# Crystals of space group P3m1 and their Poisson's ratio and volume per atom

Table entries give the Poisson's ratio and volume per atom for 15 crystals of space group P3m1. These values come from PET-OMat-S calculations carried out in UPET.

```
crystal       Poisson's ratio  volume per atom (Å³)
TiVCN                  0.2497                 9.530
HfNbCrN3               0.2934                10.508
Al3CoNiCu              0.3171                12.256
TiNb3Co8               0.2966                12.555
CoRh                   0.2717                12.707
NbCr2Al2MoC2           0.2382                12.717
FeNi2Ir3               0.3067                12.873
NbWC                   0.2927                13.434
HfMoC                  0.3166                14.184
Co5NiAg6               0.3520                14.433
Li18Si7Ge              0.1978                14.963
AlBP2                  0.2037                16.144
ZrGeSnC                0.3278                20.180
Zn3SeS2                0.2881                21.310
Hg2SeS                 0.3515                28.917
```

The Poisson's ratio does not follow the volume per atom in any evident way. The volume per atom hardly separates NbCr2Al2MoC2 (12.717 Å³) from FeNi2Ir3 (12.873 Å³). The Poisson's ratio does, with 0.2382 against 0.3067. The volume per atom ranges from 9.530 Å³ for TiVCN to 28.917 Å³ for Hg2SeS.